Lattice parameter a, density and Fermi velocity of crystals with the Heusler structure

For 7 crystals with the Heusler structure, the lattice parameter a, density and Fermi velocity were calculated with MS1, using VASP. The results are given in the following table. Unlike the other columns, the mean atomic mass was not calculated but derived from the formula.

| crystal | a (Å) | density (g/cm³) | mean atomic mass (u) | mean Fermi velocity (×10⁵ m/s) |
|---|---|---|---|---|
| Al2PtIr | 6.0468 | 13.3 | 110 | 5.1 |
| Al2RhIr | 5.9638 | 10.9 | 87 | 4.4 |
| Al2CoIr | 5.8425 | 10.2 | 76 | 3.0 |
| Al2CuIr | 5.9627 | 9.7 | 77 | 8.3 |
| Al2RhRu | 5.9513 | 8.1 | 64 | 9.1 |
| Al2CoRu | 5.8257 | 7.2 | 53 | 7.6 |
| Al2NiRu | 5.8466 | 7.1 | 53 | 4.3 |

In general, the lattice parameter a is larger where the mean atomic mass is higher. An exception is found in Al2CoIr and Al2RhRu: the mean atomic mass of Al2CoIr is higher (76 u against 64 u), but its lattice parameter a of 5.8425 Å is smaller than the 5.9513 Å of Al2RhRu. A mean lattice parameter a of 5.9539 Å is found for the 4 crystals that contain iridium, and one of 5.8745 Å for the others.